## Band gaps of crystals that contain tellurium

The table below lists band gaps for 12 crystals that contain tellurium. These are calculated values, obtained with r2SCAN0 using VASP. Before these calculations, the structures had been relaxed with a different method, r2SCAN. The mean atomic mass is listed for reference. It is fixed by the formula rather than computed.

```
crystal,structure,mean atomic mass (u),band gap (eV)
ZnHg8Te6S3,P31m,141,0.74
Hg5TeS4,I-4m2,126,0.60
InGe4Bi3Te10,Pm,128,1.48
MgTe,rock salt,76,2.06
MgTe,zinc blende,76,4.30
Cd4Te2SeS,P-42m,102,2.22
Li2YSbTe2Se2,P2/m,80,1.86
Al2GaIn5Te8,C2,107,1.55
MgTe,NiAs type,76,2.50
GeTe,R3m,100,1.39
Cd2Pb3Te2Se3,C2/m,134,1.56
Zn7Hg2Te6S3,Cm,96,1.78
```

Crystals with a higher mean atomic mass tend to have a smaller band gap, though this is a tendency rather than a strict rule. Cd2Pb3Te2Se3 goes against this. Its mean atomic mass is higher than that of GeTe (134 u against 100 u), yet its band gap is larger (1.56 eV against 1.39 eV). Averaged over the 3 entries that contain magnesium, the band gap is 2.95 eV, compared with 1.46 eV for the remaining ones.